Mean nearest-neighbour distance, elastic constant C11, density and Debye temperature of crystals of two elements

Listed here are 9 crystals of two elements together with their mean nearest-neighbour distance, elastic constant C11, density and Debye temperature, which were obtained from AM05 calculations in VASP 6.6.1.

```
crystal             mean nearest-neighbour distance (Å)  C11 (GPa)  density (g/cm³)  elastic Debye temperature (K)
ScGa3 (Cu3Au type)                                 2.86     149.92              6.4                            353
Au3Pd (Cu3Au type)                                 2.84     207.60             17.8                            184
NiPt3 (Cu3Au type)                                 2.70     373.33             19.3                            322
CuSe (zinc blende)                                 2.34      84.54              6.0                            167
WS3 (ReO3 type)                                    2.32     234.73              4.7                            350
HfC (rock salt)                                    2.30     558.92             13.0                            553
WO3 (ReO3 type)                                    1.90     644.26              7.0                            599
AlN (zinc blende)                                  1.90     287.48              3.2                            916
CaB6 (Pm-3m)                                       1.86     438.62              2.5                            895
```

Moving to entries with a higher elastic constant C11, one usually finds that the mean nearest-neighbour distance is smaller. One deviation concerns Au3Pd and CuSe, where the elastic constant C11 is higher for Au3Pd (207.60 GPa, compared with 84.54 GPa for CuSe) but the mean nearest-neighbour distance of Au3Pd (2.84 Å) is larger than that of CuSe (2.34 Å). Likewise, NiPt3 shows the higher elastic constant C11 when compared with WS3 (373.33 GPa and 234.73 GPa, respectively), but its mean nearest-neighbour distance is larger (2.70 Å against 2.32 Å).